We calculated minimum optical phonon frequency, volume per atom, density and maximum zone-centre phonon frequency without LO shift for 14 crystals of space group P3m1. All values come from PBE calculations carried out in VASP 6.6.1.

```
crystal     min. optical phonon at Γ (cm⁻¹)  volume per atom (Å³)  density (g/cm³)  max. phonon at Γ, no LO shift (cm⁻¹)
AlCoAg                                75.56                  14.5             7.39                                   303
B2SbAs                               107.26                  16.2             5.60                                   651
CaZnO2                               106.39                  15.1             3.78                                   499
BeCd2Te2Se                            26.22                  29.4             5.35                                   496
ZrHfGeO6                              36.28                  10.5             7.68                                   579
GeSn2Pb                               22.78                  34.9             6.16                                   191
In2AsN                                32.00                  22.3             5.94                                   484
Mg2CuAsP                             109.69                  18.7             3.88                                   351
In4As3P                               33.18                  28.8             5.15                                   294
ZrCdSeC                               71.97                  23.4             5.22                                   736
GaIn2SbP2                             35.02                  27.7             4.82                                   310
ZnCd3Te4                              23.12                  34.6             5.48                                   173
LiGaO2                               128.55                  11.2             4.02                                   707
In3CoCu                               96.80                  18.8             8.25                                   194
```

There is a general tendency for a higher minimum optical phonon frequency to go with a smaller volume per atom. The comparison of Mg2CuAsP with ZrHfGeO6 runs against the tendency: the minimum optical phonon frequency of Mg2CuAsP is higher (109.69 cm⁻¹ against 36.28 cm⁻¹), whereas its volume per atom is larger (18.7 Å³ against 10.5 Å³). Of all the entries, GeSn2Pb reaches the largest volume per atom and ZrHfGeO6 the smallest, with 34.9 Å³ and 10.5 Å³ respectively. Whether every crystal considered here can be made is not something these calculations can establish, and some exist only on paper.